Using PBEsol in VASP 6.6.1, we computed the net spin moment per atom and volume per atom of 20 crystals that contain oxygen. The table summarizes what came out. Do not count the mean atomic mass among the computed results. It is fixed by the formula.

```
crystal,structure,mean atomic mass (u),net moment per atom (μB),volume per atom (Å³)
Mn2MoSiO7,Cm,31.45,0.909,12.275
Eu2TiSnO6,P4/mmm,56.65,1.374,12.539
Sr2FeSnO6,Fm-3m,44.58,0.348,12.206
TiTaO4,P-4m2,48.80,0.148,10.063
Ce2YScO6,P3m1,51.01,0.200,13.507
GdLuO3,P3m1,76.04,1.400,13.030
Sr2VCoO6,P4/mmm,38.11,0.191,10.941
MgMn2O4,Fddd,28.31,0.000,10.726
MgMn2O4,I4_1/a,28.31,1.142,10.722
TiWO4,P-4m2,49.28,0.056,9.698
TaVO4,P2_1/c,49.31,0.333,10.901
KLaFeBiO6,F-43m,53.88,0.291,13.198
ZrCrO3,Pnma,38.24,0.799,11.573
Mn3NiO,P4/mmm,47.90,1.456,10.722
CdCo2O3,P6_3mc,46.38,0.982,12.560
HfTi2NbO8,P2,41.26,0.042,12.381
Hf3VO8,Pmmm,59.53,0.083,10.106
SrCr7O12,Im-3,32.18,1.000,9.819
BaAl2RuO6,P2_1/m,38.84,0.200,14.229
CeZnSbO,P4/nmm,85.81,0.246,19.611
```

Comparing the volume per atom column with the net spin moment per atom column, we find no clear pattern between the two. Compare MgMn2O4 (Fddd) (volume per atom 10.726 Å³) with Mn3NiO (volume per atom 10.722 Å³). The volume per atom is nearly the same, yet the net spin moment per atom is 0.000 μB in one case and 1.456 μB in the other. The largest net spin moment per atom in the table belongs to Mn3NiO, and the smallest net spin moment per atom belongs to MgMn2O4 (Fddd).